I ran r2SCAN+D3(BJ) calculations in the unnamed plane-wave code on 9 crystals of space group C2, and the table below collects their band gap and formation energy. Unlike the other columns, the mean atomic mass follows from the formula alone.

| crystal | band gap (eV) | formation energy (eV/atom) | mean atomic mass (u) |
|---|---|---|---|
| Te5Se | 0.46 | -0.0024 | 119.50 |
| TeSe | 0.59 | -0.0218 | 103.29 |
| Zn2Ge2AsP3 | 1.35 | -0.2622 | 55.48 |
| TiTaSi3Ge | 0.00 | -0.4863 | 64.28 |
| ScAlGa2In4N8 | 1.58 | -0.6472 | 48.92 |
| Hf3Te2Se2S2 | 0.54 | -1.4620 | 112.53 |
| ZrHf2Te2Se2S2 | 0.48 | -1.4713 | 102.83 |
| Sc4Se2SO3 | 1.14 | -2.6939 | 41.78 |
| MgSi2SnO7 | 4.45 | -2.7537 | 28.29 |

Of all entries, Te5Se shows the highest formation energy, -0.0024 eV/atom. At the other end is MgSi2SnO7, with -2.7537 eV/atom. Crystals with a higher formation energy mostly have a higher mean atomic mass as well, though not in every case.

I note an exception in Zn2Ge2AsP3 and Hf3Te2Se2S2. The formation energy is -0.2622 eV/atom for Zn2Ge2AsP3 and -1.4620 eV/atom for Hf3Te2Se2S2, and the mean atomic mass is 55.48 u and 112.53 u, so the mean atomic mass of Zn2Ge2AsP3 is lower. The tendency also fails for ScAlGa2In4N8 and ZrHf2Te2Se2S2. I get -0.6472 eV/atom and -1.4713 eV/atom for the formation energy, so ScAlGa2In4N8 has the higher formation energy, but I get 48.92 u and 102.83 u for the mean atomic mass, so its mean atomic mass is lower.